Electron affinity, ionisation energy and band gap of films that contain oxygen

This table holds electron affinity, ionisation energy and band gap for 13 films that contain oxygen. The calculations used PBEsol+D3(BJ) as implemented in SIESTA. The structures were relaxed beforehand with PBE.

<table>
<tr><th>crystal</th><th>crystal structure</th><th>film</th><th>electron affinity (eV)</th><th>ionisation energy (eV)</th><th>band gap (eV)</th></tr>
<tr><td>MgBe3O4(010)</td><td>Cm</td><td>7.1 Å</td><td>1.641</td><td>5.91</td><td>4.3</td></tr>
<tr><td>LaSO(110)</td><td>Cmce</td><td>5.4 Å</td><td>1.721</td><td>3.87</td><td>2.2</td></tr>
<tr><td>Al2O3(0001)</td><td>R-3c</td><td>8.8 Å</td><td>1.842</td><td>6.66</td><td>4.8</td></tr>
<tr><td>Mg2ZnO3(010)</td><td>Immm</td><td>6.4 Å</td><td>2.416</td><td>4.93</td><td>2.5</td></tr>
<tr><td>LiAlO2(11-20)</td><td>R-3m</td><td>4.2 Å</td><td>2.845</td><td>5.32</td><td>2.5</td></tr>
<tr><td>MgPbO2(100)</td><td>P4/nmm</td><td>8.0 Å</td><td>3.952</td><td>4.26</td><td>0.3</td></tr>
<tr><td>Zn3GeO4(11-20)</td><td>R3m</td><td>5.1 Å</td><td>4.213</td><td>5.73</td><td>1.5</td></tr>
<tr><td>MgZn2CdO4(11-20)</td><td>P3m1</td><td>6.7 Å</td><td>4.344</td><td>5.87</td><td>1.5</td></tr>
<tr><td>AlInCdO4(11-20)</td><td>R3m</td><td>6.7 Å</td><td>4.837</td><td>6.02</td><td>1.2</td></tr>
<tr><td>AlInHgO4(11-20)</td><td>R3m</td><td>6.7 Å</td><td>4.941</td><td>5.98</td><td>1.0</td></tr>
<tr><td>SnSiO4(100)</td><td>P-42_1m</td><td>4.5 Å</td><td>5.452</td><td>7.88</td><td>2.4</td></tr>
<tr><td>SiGeO4(010)</td><td>Cmmm</td><td>12.4 Å</td><td>5.910</td><td>7.85</td><td>1.9</td></tr>
<tr><td>GeSnO4(100)</td><td>Pmn2_1</td><td>9.3 Å</td><td>6.335</td><td>6.50</td><td>0.2</td></tr>
</table>

Crystals with a larger electron affinity mostly have a smaller band gap. Compare SnSiO4(100) and MgPbO2(100). SnSiO4(100) has a larger electron affinity (5.452 eV, against 3.952 eV for MgPbO2(100)), but a larger band gap (2.4 eV, against 0.3 eV). The band gap is largest for Al2O3(0001), with 4.8 eV, and smallest for GeSnO4(100), with 0.2 eV.